**Crystals that contain nitrogen: mean nearest-neighbour distance, formation energy and density**

Calculations with PBE in GPAW gave the mean nearest-neighbour distance, formation energy and density of 14 crystals that contain nitrogen. The table shows the results. The mean atomic mass is set by the formula of each crystal. The calculations do not affect it.

```
crystal     structure  mean nearest-neighbour distance (Å)  formation energy (eV/atom)  mean atomic mass (u)  density (g/cm³)
Mg3SiSn2N6       P31m                                1.918                     -0.4354                    35             4.45
MgGeN2          P-6m2                                2.044                     -0.0972                    31             4.58
YAl2N3           Pmmm                                2.156                     -1.0144                    31             4.70
AlGa2BN4         Amm2                                1.762                     -0.5703                    29             4.77
ScAl2InN4        P4mm                                2.028                     -0.8381                    34             5.30
La2PN            R-3m                                2.786                     -1.3236                    81             5.86
NbVCN           P-6m2                                2.051                     -0.6871                    42             6.03
Zr3TiN2          Imma                                2.190                     -1.2410                    58             6.36
Ge3Sn3N8         R-3m                                2.058                      0.1968                    49             6.84
Nb4VC2N3        P-6m2                                2.198                     -0.7743                    49             7.57
Pb2BrN           R-3m                                2.778                      0.0281                   127             8.68
TaVCN          P4/mmm                                2.147                     -0.7188                    64            10.62
Hf2PN            R-3m                                2.385                     -1.3390                   100            11.26
ZrHf4C2N3        Imm2                                2.271                     -1.4532                    87            11.85
```

The density tends to follow the mean atomic mass. When the mean atomic mass is higher, the density is mostly higher. La2PN and Nb4VC2N3 break the pattern. The mean atomic mass is 81 u for La2PN and 49 u for Nb4VC2N3. The density is 5.86 g/cm³ for La2PN and 7.57 g/cm³ for Nb4VC2N3, so that of La2PN is lower. La2PN has heavier atoms, yet it is less dense than Nb4VC2N3. Its atoms take up more room, at 22.854 Å³ against 10.712 Å³. That accounts for the difference. Mg3SiSn2N6 and AlGa2BN4 are another exception. Mg3SiSn2N6 has the higher mean atomic mass, with 35 u against 29 u. Yet its density is lower than that of AlGa2BN4, with 4.45 g/cm³ against 4.77 g/cm³. The volume per atom of Mg3SiSn2N6 is 13.134 Å³, against 10.158 Å³ for AlGa2BN4. This explains why Mg3SiSn2N6 is the less dense of the two, even with its heavier atoms. We can split the table in two. The 4 crystals that contain carbon average 9.02 g/cm³ in density. The others average 6.28 g/cm³.

Calculations of this kind cannot tell whether each crystal can be made. Some of them are known only on paper.